For 9 crystals that contain oxygen, the table gives the effective hole mass and band gap as calculated with MVS in VASP. We relax the crystal structures with r2SCAN before these calculations. The mean atomic mass is not a calculated result. It follows from the formula.

```
crystal          hole mass (mₑ)  band gap (eV)  mean atomic mass (u)
CaAlNO (Pmc2_1)            1.25          2.610                  24.3
SrO (rock salt)            0.92          3.908                  51.8
MgCdO2 (I-42d)             1.08          1.935                  42.2
ScAlO3 (R3c)               1.13          5.423                  24.0
AlCdNO (Pmc2_1)            1.08          1.427                  42.3
La4TeSO4 (Cmmm)            0.72          3.083                  77.9
CaO (rock salt)            0.88          4.375                  28.0
Sr3PbO4 (Pm-3m)            0.17          1.612                  66.8
SrCaO2 (P-3m1)             1.17          3.929                  39.9
```

CaAlNO shows the largest effective hole mass in the table, at 1.25 mₑ, while Sr3PbO4 has the smallest, at 0.17 mₑ. Crystals with a higher mean atomic mass mostly have a smaller effective hole mass.

The tendency does not hold for AlCdNO and CaO. With 42.3 u against 28.0 u, AlCdNO has the higher mean atomic mass, yet its effective hole mass (1.08 mₑ) is larger than that of CaO (0.88 mₑ). For the 3 crystals that contain aluminium, the mean effective hole mass is 1.15 mₑ. For all others it is 0.82 mₑ.